For 20 point defects in crystals that contain ruthenium, the distance to the site's neighbours and change in volume per atom listed here come from calculations with PET-MAD-S 1.6, carried out in UPET.

```
crystal    crystal structure                      defect  mean distance to neighbours (Å)  change in volume (%)
Ti4AlRu5              P4/mmm                      25% Hf                             2.90                   3.5
PtRhRu2                 Pmm2                      25% Au                             2.75                   3.5
Al5Cu3Ru2               C2/m                      10% Ge                             2.74                   0.4
Al2CuRu               P4/mmm  Ga-doped, cell of 32 atoms                             2.75                   0.1
VRuN                   I-4m2   O-doped, cell of 30 atoms                             2.14                   1.0
Al4CuRu                 R-3m                      25% Zn                             2.59                   1.1
AlRu               CsCl type                    12.5% Nb                             2.62                   2.7
IrRu3                   P3m1                    16.7% Pt                             2.73                   0.3
ThRu2Ge2              I4/mmm  As-doped, cell of 25 atoms                             2.45                  −0.1
Al2NiRu               P4/mmm  Co-doped, cell of 32 atoms                             2.68                  −1.0
CuRu3                  P-6m2                      25% Ag                             2.71                   2.4
TiAlNiRu                P4mm                    12.5% Sc                             2.81                   0.9
Ru                       hcp  Hf-doped, cell of 36 atoms                             2.74                   1.3
ZrTiRuN3                P3m1                     8.33% S                             2.40                   4.7
LaRu2P2               I4/mmm                      25% Ag                             2.48                   2.1
TiRuSi                  Pnma                      25% Al                             2.64                   1.8
RuBiO3                   R3c  Sn-doped, cell of 30 atoms                             2.20                  −1.3
HfRuP                  P-62m   S-doped, cell of 27 atoms                             2.63                   0.0
NbRu3             Cu3Au type                    16.7% Co                             2.71                  −2.8
LaRu3B2               P6/mmm                       25% Y                             3.16                  −0.9
```

Knowing the change in volume per atom of a crystal here says little about its distance to the site's neighbours, as the two do not follow each other in any clear way. O-doped VRuN has the smallest distance to the site's neighbours in the table (2.14 Å), and LaRu3B2 with 25% Y the largest (3.16 Å).